This table gives the mean nearest-neighbour distance and formation energy of 9 crystals that contain cadmium. The values are results of calculations with PET-MAD-S 1.6 in UPET.

```
crystal                 mean nearest-neighbour distance (Å)  formation energy (eV/atom)
AlCd (CsCl type)                                       2.94                        0.26
CdCN2 (R-3m)                                           1.51                       -0.07
SrCdSn2 (Amm2)                                         3.11                       -0.30
Cd3Hg2Te4S (Cm)                                        2.72                       -0.44
ZnCd4Te5 (Imm2)                                        2.76                       -0.58
K2CdAu4S4 (Ibam)                                       2.52                       -0.71
ZnCd3S4 (Amm2)                                         2.44                       -0.86
RbYCdAs2 (Cmc2_1)                                      2.91                       -0.87
Cs2CdSnBr2Cl4 (I4/mmm)                                 2.91                       -1.66
```

The table gives no sign of a clear link between the mean nearest-neighbour distance and the formation energy. Compare AlCd and Cs2CdSnBr2Cl4. Their mean nearest-neighbour distance is nearly the same, 2.94 Å and 2.91 Å. Their formation energy, however, differs clearly: 0.26 eV/atom and -1.66 eV/atom.